Listed below are 11 crystals that contain tellurium with their bulk modulus and heat capacity at 300 K. All values were calculated with PBEsol, using Quantum ESPRESSO.

```
crystal           bulk modulus (GPa)  isobaric heat capacity at 300 K (J/(K·mol of atoms))
Pb4TeSe3 (Pm-3m)               51.47                                                 26.11
YTe (WC type)                  67.00                                                 25.35
Sr2TeS (P4/mmm)                41.98                                                 25.02
ZnHg3Te4 (P-43m)               44.39                                                 24.48
HgCdTe2 (P-4m2)                41.95                                                 24.48
ZnCd3Te4 (P-43m)               44.18                                                 24.35
ZrTe (WC type)                106.72                                                 24.11
Cd2TeS (Cm)                    48.47                                                 23.88
Mg2TeSe (P-4m2)                41.39                                                 23.31
Be3CdTe4 (P-43m)               55.03                                                 22.05
Be2TeS (P-4m2)                 75.07                                                 19.75
```

No clear pattern links the heat capacity at 300 K to the bulk modulus among these crystals. At the top of the range in heat capacity at 300 K stands Pb4TeSe3, with 26.11 J/(K·mol of atoms). At the bottom stands Be2TeS, with 19.75 J/(K·mol of atoms).